Computed band gaps for crystals that contain chlorine

This table holds calculated band gaps for 11 crystals that contain chlorine, obtained with SCAN in VASP 6.6.1. Structural relaxation had been done separately, with PBE+D3(BJ). The mean atomic mass followed directly from the chemical formula.

| crystal | structure | band gap (eV) | mean atomic mass (u) |
|---|---|---|---|
| LuYCl6 | C2 | 5.2 | 60 |
| ZrNCl | R-3m | 2.1 | 47 |
| Zr2BrN2Cl | R3m | 1.9 | 54 |
| SbSCl | Pnma | 1.7 | 63 |
| InAuCl4 | C2/m | 1.2 | 76 |
| NbSbI4Cl4 | Imm2 | 0.3 | 86 |
| AuSbPCl | P3m1 | 0.0 | 96 |
| VInP2Cl2 | P-6m2 | 0.0 | 50 |
| GaCuCl2F2 | P4mm | 0.0 | 40 |
| Ag2PH2Cl | Amm2 | 0.0 | 47 |
| InCuCl2F2 | P4mm | 0.0 | 48 |

For the crystals that contain phosphorus, 3 in all, the mean band gap came to 0.0 eV. The others averaged 1.6 eV. We saw no clear link between the band gap and the mean atomic mass of these crystals.